**Surface energy and mean nearest-neighbour distance of films that contain tungsten**

The table that follows gathers 15 films that contain tungsten together with their surface energy and mean nearest-neighbour distance. The values are not measured but calculated, with PET-OMAD-S as implemented in UPET 0.3.1.

| crystal | crystal structure | film | surface energy (J/m²) | mean nearest-neighbour distance (Å) |
|---|---|---|---|---|
| W5Mo(010) | Cmmm | 9.0 Å | 3.396 | 2.6595 |
| IrW(100) | Pmma | 8.9 Å | 2.820 | 2.6366 |
| TaWMo(100) | Fmm2 | 4.8 Å | 3.574 | 2.6099 |
| NbW2Si6(001) | Fmmm | 20.5 Å | 2.267 | 2.5899 |
| WSiGe(100) | I4mm | 6.6 Å | 2.467 | 2.5847 |
| NbWSi2Ge2(010) | Cm | 4.9 Å | 2.192 | 2.5627 |
| WMoSi2Ge2(010) | Amm2 | 4.6 Å | 1.891 | 2.5273 |
| WMoSi3Ge(010) | Amm2 | 4.6 Å | 2.052 | 2.5205 |
| W2MoSi6(001) | C222 | 19.8 Å | 1.889 | 2.5156 |
| TiWSi2(010) | P-6m2 | 4.5 Å | 2.223 | 2.5077 |
| TiWAsP(010) | Imm2 | 5.0 Å | 2.405 | 2.4209 |
| WMoN2(100) | Pmm2 | 10.0 Å | 1.970 | 2.1152 |
| TiWO4(010) | Cmmm | 13.7 Å | 0.920 | 1.9420 |
| WSiC2(11-20) | R3m | 9.3 Å | 2.224 | 1.8881 |
| ZrCu2WO6(11-20) | R-3 | 7.8 Å | 0.977 | 1.8600 |

No crystal in the table exceeds W5Mo(010) in mean nearest-neighbour distance (2.6595 Å), and none falls below ZrCu2WO6(11-20) (1.8600 Å). Looking down the table, I see that the crystals with a larger mean nearest-neighbour distance mostly show a higher surface energy too. A counterexample: WMoSi2Ge2(010) (mean nearest-neighbour distance 2.5273 Å, surface energy 1.891 J/m²) and WSiC2(11-20) (mean nearest-neighbour distance 1.8881 Å, surface energy 2.224 J/m²). The mean nearest-neighbour distance of WMoSi2Ge2(010) is larger, yet its surface energy is lower. I find another exception in NbWSi2Ge2(010) and TiWAsP(010). With a mean nearest-neighbour distance of 2.5627 Å, NbWSi2Ge2(010) exceeds TiWAsP(010) (2.4209 Å), but the surface energy of NbWSi2Ge2(010), 2.192 J/m², is lower than the 2.405 J/m² found for TiWAsP(010). The mean nearest-neighbour distance hardly distinguishes TaWMo(100) from NbW2Si6(001), being 2.6099 Å and 2.5899 Å respectively. Their surface energy does: 3.574 J/m² for TaWMo(100), 2.267 J/m² for NbW2Si6(001).